Using GPAW with GLLB-SC, the minimum direct gaps were calculated for 6 crystals that contain indium, and the results are gathered in the table. The geometries were taken from an earlier relaxation carried out with PBEsol. Only the mean atomic mass is not computed here. It is fixed by the formula of each crystal.

```json
[
  {"crystal": "InCuTe2", "structure": "I-42d", "mean atomic mass (u)": 108.4, "minimum direct gap (eV)": 0.680},
  {"crystal": "GaInHgSe4", "structure": "Aem2", "mean atomic mass (u)": 100.1, "minimum direct gap (eV)": 1.009},
  {"crystal": "In2Te5", "structure": "I4/m", "mean atomic mass (u)": 123.9, "minimum direct gap (eV)": 1.461},
  {"crystal": "NbInC2", "structure": "P6_3mc", "mean atomic mass (u)": 57.9, "minimum direct gap (eV)": 1.834},
  {"crystal": "Al3InP4", "structure": "P-43m", "mean atomic mass (u)": 40.0, "minimum direct gap (eV)": 2.961},
  {"crystal": "In2Si2O7", "structure": "C2/m", "mean atomic mass (u)": 36.2, "minimum direct gap (eV)": 5.660}
]
```

Broadly, crystals with a higher mean atomic mass tend to have a smaller minimum direct gap. Not every crystal follows this pattern. Compare In2Te5 and InCuTe2, whose mean atomic mass values are 123.9 u and 108.4 u, respectively. Although the mean atomic mass of In2Te5 is higher, its minimum direct gap (1.461 eV) is larger than that of InCuTe2 (0.680 eV). The minimum direct gap spans from 0.680 eV for InCuTe2 up to 5.660 eV for In2Si2O7.